We calculated the density and effective hole mass of 12 crystals of space group Pm that contain nitrogen with PBEsol. The runs were done in VASP 6.6.1. The table shows the results. The results say nothing about whether each crystal can be made. Some of them exist only on paper.

| crystal | density (g/cm³) | hole mass (mₑ) |
|---|---|---|
| Sc3Al3GaBN8 | 3.718 | 1.6 |
| Sc3Al3B2N8 | 3.411 | 1.4 |
| Sc3Ga3In2N8 | 5.323 | 0.8 |
| ScAl2GaN4 | 4.024 | 3.1 |
| AlGa5N6 | 5.672 | 0.4 |
| Sc2In3B3N8 | 5.366 | 0.6 |
| Y2Sc4GaInN8 | 5.699 | 0.6 |
| Sc4AlIn3N8 | 6.052 | 0.5 |
| YSc6Ga3N10 | 5.288 | 0.5 |
| MgZn2Al2Si3N8 | 4.032 | 1.0 |
| YAl4Ga3N8 | 4.625 | 2.5 |
| Al6GaBN8 | 3.680 | 0.8 |

The largest value of the density is 6.052 g/cm³, for Sc4AlIn3N8. The smallest is 3.411 g/cm³, for Sc3Al3B2N8. The effective hole mass and the density tend to move in opposite directions. A larger effective hole mass mostly goes with a lower density. Compare YAl4Ga3N8 and Al6GaBN8. YAl4Ga3N8 has a larger effective hole mass, 2.5 mₑ against 0.8 mₑ. Yet its density is higher, 4.625 g/cm³ against 3.680 g/cm³.